Values of maximum zone-centre phonon frequency without LO shift and formation energy were calculated for 13 crystals that contain sodium using SevenNet-l3i5 in SevenNet 0.13.0 and are tabulated here.

| crystal | max. phonon at Γ, no LO shift (cm⁻¹) | formation energy (eV/atom) |
|---|---|---|
| NaAu7O4 (C2/m) | 554.23 | −0.2229 |
| Na6GeO (P-6m2) | 261.81 | −0.2753 |
| Na2Mg2SiSe (Pmm2) | 388.99 | −0.3203 |
| NaAu2 (cubic Laves) | 185.53 | −0.3651 |
| Na3AsTe4 (P-42_1c) | 219.26 | −0.5367 |
| Na3AsS4 (P-42_1c) | 383.43 | −0.7697 |
| Na3LiS4 (P-6m2) | 435.29 | −0.8470 |
| Na8NbGaO8 (C2/m) | 722.29 | −1.5532 |
| Na2ZnGeO4 (C2/m) | 569.82 | −1.6152 |
| NaNbAl2O6 (P4mm) | 879.88 | −2.2951 |
| Na2TaNbO6 (R-3) | 887.78 | −2.5293 |
| NaLi2F3 (I4/mmm) | 462.83 | −2.8485 |
| NaScZr2O6 (I-42m) | 803.49 | −2.9730 |

Across the table, NaAu7O4 is at the top end of the formation energy range with −0.2229 eV/atom, and NaScZr2O6 is at the bottom end with −2.9730 eV/atom. In general, a higher formation energy goes with a lower maximum zone-centre phonon frequency without LO shift in this table.

NaAu7O4 is an exception to this: its formation energy is higher than that of Na3AsTe4 (−0.2229 eV/atom against −0.5367 eV/atom), yet its maximum zone-centre phonon frequency without LO shift is higher (554.23 cm⁻¹ against 219.26 cm⁻¹). Of the crystals listed, 3 contain niobium. Their mean formation energy is −2.1259 eV/atom, while the others average −1.0774 eV/atom.